**Computed formation energy, volume per atom and minimum optical phonon frequency of selected crystals of space group C2/m**

The table below lists the formation energy, volume per atom and minimum optical phonon frequency of 6 crystals of space group C2/m, as calculated with r2SCAN in the unnamed code. Unlike the other columns, the mean atomic mass is obtained from the formula alone and not from the calculations.

| crystal | formation energy (eV/atom) | mean atomic mass (u) | volume per atom (Å³) | min. optical phonon at Γ (cm⁻¹) |
|---|---|---|---|---|
| Y2Si2Se7 | -1.08 | 71.5 | 28.395 | -125 |
| Y2Si2S7 | -1.39 | 41.7 | 24.474 | -154 |
| Y2Sc3GaN6 | -1.69 | 38.9 | 12.206 | -76 |
| Ga2O3 | -2.09 | 37.5 | 10.504 | 111 |
| Sc2S3 | -2.18 | 37.2 | 21.360 | 83 |
| Y2Si2O7 | -3.51 | 31.5 | 13.032 | 111 |

Crystals with a higher mean atomic mass tend, on the whole, to have a lower minimum optical phonon frequency. An exception is Y2Si2Se7 compared with Y2Si2S7: its mean atomic mass is higher, 71.5 u against 41.7 u, yet its minimum optical phonon frequency, -125 cm⁻¹, is higher than the -154 cm⁻¹ of Y2Si2S7. An imaginary phonon frequency is shown in the table as a negative value. Such a frequency indicates that the structure does not represent a stable form.